Below are calculated formation energy and band gap for 7 crystals that contain oxygen. Method: rVV10, program: VASP. Mean atomic mass is listed for reference. It follows from the formula.

```
crystal	formation energy (eV/atom)	band gap (eV)	mean atomic mass (u)
Pb4S3O (Pm)	-0.737	0.23	117.62
In2TeO3 (Pma2)	-0.978	0.00	67.54
Cu3Sn5O8 (P4mm)	-1.124	0.00	57.01
PbO (Pbcm)	-1.259	1.84	111.60
AlAuO2 (P4/mmm)	-1.289	0.00	63.99
CdSn5O6 (Cmm2)	-1.371	0.00	66.83
Cr3InCl4O4 (Pmm2)	-1.688	0.89	39.72
```

The highest formation energy belongs to Pb4S3O (-0.737 eV/atom), the lowest to Cr3InCl4O4 (-1.688 eV/atom). There is a rough trend. A higher formation energy usually comes with a higher mean atomic mass. Compare Cu3Sn5O8 and CdSn5O6: Cu3Sn5O8 has a formation energy of -1.124 eV/atom and CdSn5O6 one of -1.371 eV/atom, so Cu3Sn5O8 has the higher formation energy. Its mean atomic mass is lower, though: 57.01 u for Cu3Sn5O8, 66.83 u for CdSn5O6.